# Mean nearest-neighbour distance, minimum optical phonon frequency, formation energy and density computed for a set of crystals of space group Cmmm that contain oxygen

We ran r2SCAN calculations in the unnamed code on 9 crystals of space group Cmmm that contain oxygen and collected their mean nearest-neighbour distance, minimum optical phonon frequency, formation energy and density in the table below.

\begin{tabular}{lrrrr}
\hline
crystal & mean nearest-neighbour distance (Å) & min. optical phonon at Γ (cm⁻¹) & formation energy (eV/atom) & density (g/cm³) \\
\hline
AlMoO4 & 1.8948 & 154.2 & -2.567 & 5.253 \\
NbSbO4 & 2.0316 & -271.9 & -2.052 & 5.758 \\
GaMoO4 & 1.9324 & 114.2 & -2.043 & 6.099 \\
WMoO4 & 1.9635 & 131.7 & -2.040 & 8.676 \\
SiGeSn2O8 & 1.8583 & 130.1 & -2.013 & 6.294 \\
SrCd2O3 & 2.2362 & -157.1 & -1.608 & 6.182 \\
SrCu2O3 & 2.0129 & 121.2 & -1.508 & 5.512 \\
Bi4TeSO4 & 2.5260 & -54.9 & -0.979 & 9.190 \\
Sb4TeSO4 & 2.4494 & -133.8 & -0.799 & 6.750 \\
\hline
\end{tabular}

The mean nearest-neighbour distance and the minimum optical phonon frequency mostly move in opposite directions here, with a few crystals out of step. An exception to watch for is Bi4TeSO4. Its mean nearest-neighbour distance of 2.5260 Å is above the 2.0316 Å of NbSbO4, and still its minimum optical phonon frequency (-54.9 cm⁻¹) is higher than that of NbSbO4 (-271.9 cm⁻¹). The mean nearest-neighbour distance barely differs between NbSbO4 (2.0316 Å) and SrCu2O3 (2.0129 Å). The minimum optical phonon frequency does: -271.9 cm⁻¹ against 121.2 cm⁻¹.

A negative number in this phonon table stands for an imaginary frequency. When one appears, the structure is not stable in this form.